The table below covers 7 point defects in crystals that contain potassium. For each one it gives the gap between filled and empty levels and maximum atomic spin moment as I computed them with PBE0 in VASP 6.6.1. All geometries had been relaxed with r2SCAN before I ran these calculations.

```
crystal	crystal structure	defect	gap between filled and empty levels (eV)	max. spin moment of an atom (μB)
K3NbO8	I-42m	16.7% Ca	0.000	0.46
KSnP	P6_3mc	Sn vacancy, cell of 23 atoms	0.000	0.27
KFeCl4	P2_1/c	O interstitial, cell of 25 atoms	3.889	4.02
KMgF3	cubic perovskite	25% Cu	0.000	0.80
K2MoO4	spinel	25% V	1.780	0.27
KAlSiO4	P6_3	Sb-doped, cell of 42 atoms	2.678	0.19
K2O	antifluorite	N-doped, cell of 24 atoms	2.384	0.59
```

As far as I can tell, the maximum atomic spin moment doesn't follow the gap between filled and empty levels here, in either direction.